Computed density of states near the Fermi level and maximum atomic spin moment across point defects in crystals that contain manganese

For 15 point defects in crystals that contain manganese I computed the density of states near the Fermi level and maximum atomic spin moment with PBEsol in GPAW, and the results are collected in the table below.

| crystal | crystal structure | defect | DOS within 0.4 eV of the Fermi level (states/eV per atom) | max. spin moment of an atom (μB) |
|---|---|---|---|---|
| Mg2MnB6 | C2/m | Mg vacancy, cell of 26 atoms | 0.358 | 2.023 |
| MnCo2Si | Heusler | Al-doped, cell of 32 atoms | 0.391 | 2.816 |
| Mn2Pt2SnSb | R3m | 12.5% Cr | 0.441 | 3.586 |
| Mn6Ni16P7 | Fm-3m | Cl-doped, cell of 29 atoms | 0.525 | 3.315 |
| MnGa | P4/mmm | 12.5% Mo, +1.5% biaxial strain in the (001) plane | 0.580 | 2.533 |
| MnS2 | Pa-3 | Mn vacancy, cell of 23 atoms | 0.610 | 1.403 |
| CsMn2P2 | I4/mmm | Mn vacancy, cell of 24 atoms | 0.633 | 1.810 |
| LaMn2Si2 | I4/mmm | 25% Sb, −1.5% biaxial strain in the (001) plane | 0.635 | 1.794 |
| Mn6Ni16Ge7 | Fm-3m | Pb-doped, cell of 29 atoms | 0.672 | 3.501 |
| La2Mn3Ir3Ge4 | P2/m | 25% In | 0.675 | 2.732 |
| MnGaCo2 | Heusler | Co-on-Ga antisite, cell of 32 atoms | 0.724 | 2.624 |
| Mn4Si3Ge | R3 | 8.33% As | 0.784 | 1.137 |
| MnSi | P2_13 | 25% Zn | 0.786 | 1.343 |
| MnTe2 | Pa-3 | As-doped, cell of 24 atoms | 0.856 | 3.101 |
| MnFe2Ni5 | Cmmm | 25% Al | 0.976 | 2.659 |

There is no obvious connection between the maximum atomic spin moment and the density of states near the Fermi level across these crystals. MnFe2Ni5 with 25% Al has the highest density of states near the Fermi level in the table at 0.976 states/eV per atom, while the Mg vacancy in Mg2MnB6 has the lowest at 0.358 states/eV per atom.